Crystals that contain copper: elastic constant C13, Young's modulus, transverse speed of sound and longitudinal speed of sound

Below you'll find elastic constant C13, Young's modulus, transverse speed of sound and longitudinal speed of sound for 9 crystals that contain copper. These are calculated values (PET-OMat-S, run in UPET).

| crystal | structure | C13 (GPa) | Young's modulus (GPa) | transverse speed of sound (km/s) | longitudinal speed of sound (km/s) |
|---|---|---|---|---|---|
| GaCuHg2Te4 | I-4 | 31.8 | 46.1 | 1.620 | 3.07 |
| MnCuTe2 | P-3m1 | 46.9 | 33.4 | 1.296 | 3.20 |
| NiCuAg | P3m1 | 85.0 | 131.0 | 2.275 | 4.60 |
| AlCoCuPt | P4mm | 156.2 | 152.5 | 2.263 | 4.67 |
| VCu3 | P4/mmm | 124.3 | 129.4 | 2.406 | 5.13 |
| TiAlCu | P3m1 | 65.4 | 83.9 | 2.454 | 5.19 |
| MgFeCuMo | P4mm | 96.5 | 132.7 | 2.699 | 5.22 |
| Ni2Cu2Ru | I4/mmm | 157.0 | 176.5 | 2.610 | 5.34 |
| Al4CuPd | P4/mmm | 79.0 | 117.3 | 3.152 | 5.92 |

As a rule, a higher elastic constant C13 goes along with a higher Young's modulus in this table, though it doesn't hold for every pair. One exception is MnCuTe2 compared with GaCuHg2Te4: the elastic constant C13 of MnCuTe2 is higher (46.9 GPa against 31.8 GPa), but its Young's modulus is lower, at 33.4 GPa against 46.1 GPa. The elastic constant C13 ranges from 31.8 GPa for GaCuHg2Te4 up to 157.0 GPa for Ni2Cu2Ru.